The volume per atom and density shown for these 7 elemental crystals are calculated values, obtained with PBEsol in the unnamed code.

| crystal | volume per atom (Å³) | density (g/cm³) |
|---|---|---|
| Na (Pm-3m) | 38.68 | 0.987 |
| Mg (Fm-3m) | 27.51 | 1.467 |
| Al (I4_1/amd) | 18.78 | 2.386 |
| Ti (P6_3/mmc) | 18.68 | 4.255 |
| Ga (I-43d) | 17.72 | 6.534 |
| F (diamond) | 13.67 | 2.308 |
| Mn (Pm-3n) | 10.40 | 8.772 |

No other crystal in the table reaches the volume per atom of Na, 38.68 Å³, and none falls below that of Mn, 10.40 Å³. A higher density generally goes with a smaller volume per atom here, although individual crystals may not follow it. The rule does not hold for every pair. Ti has a higher density than F (4.255 g/cm³ against 2.308 g/cm³), yet a larger volume per atom (18.68 Å³ against 13.67 Å³). Density is mean atomic mass over volume per atom. For Ti the mass term wins: its atoms average 48 u against 19 u for F, which more than makes up for its larger volume per atom and makes it the denser of the two.